We calculated the volume per atom, minimum optical phonon frequency and maximum zone-centre phonon frequency without LO shift of 7 crystals of space group P-3m1. The method was PBEsol. The calculations ran in VASP. The mean atomic mass comes from the formula alone. No calculation was needed for it.

```
crystal   volume per atom (Å³)  min. optical phonon at Γ (cm⁻¹)  max. phonon at Γ, no LO shift (cm⁻¹)  mean atomic mass (u)
CuPtSn2                   19.2                           100.68                                   225                124.01
CuAgSn2                   20.3                            98.75                                   203                102.21
ZnNiTe2                   20.1                            86.71                                   180                 94.82
Sr2CaS3                   25.2                            92.56                                   289                 51.92
Ce2TiO6                   11.8                          -253.73                                   590                 47.12
As2O3                     11.4                          -221.30                                   482                 39.57
Li2CuCl3                  16.1                            48.22                                   392                 30.63
```

As a rule, a higher mean atomic mass goes with a higher minimum optical phonon frequency in this table. An exception is Ce2TiO6. Its mean atomic mass of 47.12 u is higher than the 30.63 u of Li2CuCl3. Its minimum optical phonon frequency of -253.73 cm⁻¹ is lower than the 48.22 cm⁻¹ of Li2CuCl3. 3 crystals in the table contain copper. Their mean minimum optical phonon frequency is 82.55 cm⁻¹. The mean for the others is -73.94 cm⁻¹. Check the phonon table for negative frequencies. Each one stands for an imaginary frequency. Their presence means that this form of the structure is not stable.